Calculated values of Poisson's ratio, longitudinal speed of sound, bulk modulus and formation energy for crystals of space group Imm2

For 9 crystals of space group Imm2, the Poisson's ratio, longitudinal speed of sound, bulk modulus and formation energy were calculated with PBEsol using the unnamed plane-wave code. The results are given in the table below.

| crystal | Poisson's ratio | longitudinal speed of sound (km/s) | bulk modulus (GPa) | formation energy (eV/atom) |
|---|---|---|---|---|
| TaVN2 | 0.21 | 7.8 | 355 | −1.3286 |
| HfTaVC3 | 0.21 | 7.0 | 296 | −0.6771 |
| Ti2NbMoN2 | 0.33 | 6.5 | 193 | −1.0556 |
| NaLi2Lu3Rh3Sb3 | 0.28 | 4.3 | 107 | −0.7393 |
| GaIn2P3 | 0.28 | 5.1 | 72 | −0.2636 |
| MgCdHg3S5 | 0.37 | 3.7 | 60 | −0.5286 |
| Cd3SeS2 | 0.37 | 4.0 | 58 | −0.6160 |
| MgCdHg3Se5 | 0.37 | 3.2 | 50 | −0.4733 |
| MgCdHg3Te5 | 0.35 | 2.9 | 40 | −0.3192 |

Among these crystals, the bulk modulus reached its maximum of 355 GPa for TaVN2 and its minimum of 40 GPa for MgCdHg3Te5. On the whole, the bulk modulus and the longitudinal speed of sound rose together: crystals whose bulk modulus was higher mostly also had a higher longitudinal speed of sound. The trend was broken by NaLi2Lu3Rh3Sb3 and GaIn2P3: although the bulk modulus was higher for NaLi2Lu3Rh3Sb3 (107 GPa) than for GaIn2P3 (72 GPa), the longitudinal speed of sound of NaLi2Lu3Rh3Sb3 was lower, at 4.3 km/s against 5.1 km/s. The bulk modulus fell steadily down the group, as shown by the series MgCdHg3S5 60 GPa, MgCdHg3Se5 50 GPa, MgCdHg3Te5 40 GPa. Grouping the crystals showed that the 4 that contain cadmium had an average bulk modulus of 52 GPa, while the remaining ones had an average of 205 GPa.